Table of computed shear modulus, volume per atom and transverse speed of sound for crystals of three elements

The table lists the shear modulus, volume per atom and transverse speed of sound of 6 crystals of three elements. We calculate all values with PET-OMAD-S in UPET.

```
crystal          shear modulus (GPa)  volume per atom (Å³)  transverse speed of sound (km/s)
HgCdSe2 (P3m1)                 13.35                28.474                              1.39
GaIn3N4 (Pm-3m)               106.46                11.937                              3.61
Ba3SrF8 (Pm-3m)                24.05                18.539                              2.22
Ag2ICl (P3m1)                   3.90                29.513                              0.86
WMo2Sn6 (C222)                 69.09                19.087                              2.56
CaCu2Pt3 (Cmmm)                60.97                16.348                              2.19
```

GaIn3N4 has the highest transverse speed of sound in the table (3.61 km/s), and Ag2ICl has the lowest transverse speed of sound (0.86 km/s). The shear modulus and the transverse speed of sound follow a common trend: where the shear modulus is higher, the transverse speed of sound is usually higher too. Compared with Ba3SrF8, CaCu2Pt3 has a higher shear modulus (60.97 GPa against 24.05 GPa), yet a lower transverse speed of sound (2.19 km/s against 2.22 km/s), contrary to the trend.